In this section we compare 20 crystals of space group I4/mmm. With PET-OMAD-S in UPET, we calculate their formation energy, elastic constant C12, longitudinal speed of sound and shear modulus, which the table lists.

| crystal | formation energy (eV/atom) | C12 (GPa) | longitudinal speed of sound (km/s) | shear modulus (GPa) |
|---|---|---|---|---|
| Ta3W2C5 | -0.324 | 298.9 | 5.9 | 148 |
| Ti2MoN3 | -1.393 | 289.4 | 8.0 | 119 |
| TaAl2Ru | -0.225 | 204.0 | 5.2 | 57 |
| HfTi2CN2 | -1.599 | 182.3 | 7.6 | 167 |
| NbPd3 | -0.466 | 175.1 | 5.3 | 88 |
| Nb2W3 | -0.021 | 174.8 | 4.8 | 82 |
| V4W3 | -0.061 | 167.3 | 4.8 | 53 |
| Nb8In | 0.029 | 135.5 | 4.5 | 25 |
| ZrPd2Si2 | -0.883 | 133.0 | 5.7 | 60 |
| LaRu2As2 | -0.757 | 113.8 | 4.7 | 59 |
| MoSi2 | -0.598 | 110.6 | 8.1 | 159 |
| TiGa3 | -0.431 | 95.0 | 5.3 | 68 |
| InAu2 | -0.144 | 92.8 | 2.8 | 10 |
| La3TeS2 | -1.773 | 81.9 | 3.6 | 16 |
| ZrCd3 | -0.098 | 56.3 | 3.7 | 30 |
| TiAl4 | -0.157 | 47.4 | 6.5 | 38 |
| SrAl4 | -0.209 | 41.6 | 4.8 | 13 |
| BaAl4 | -0.220 | 33.3 | 4.9 | 26 |
| Hf2Cd | -0.108 | 29.3 | 3.3 | 41 |
| Sr2HgH6 | -0.311 | 9.6 | 3.4 | 20 |

Most crystals follow one pattern here: the higher the longitudinal speed of sound, the higher the shear modulus. The trend breaks for TiAl4 and Nb2W3. Although the longitudinal speed of sound of TiAl4 is higher (6.5 km/s, compared with 4.8 km/s for Nb2W3), the shear modulus of TiAl4 is lower (38 GPa, compared with 82 GPa). The 4 crystals that contain titanium have a mean longitudinal speed of sound of 6.8 km/s, while the others average 4.7 km/s. The longitudinal speed of sound ranges from 2.8 km/s for InAu2 up to 8.1 km/s for MoSi2.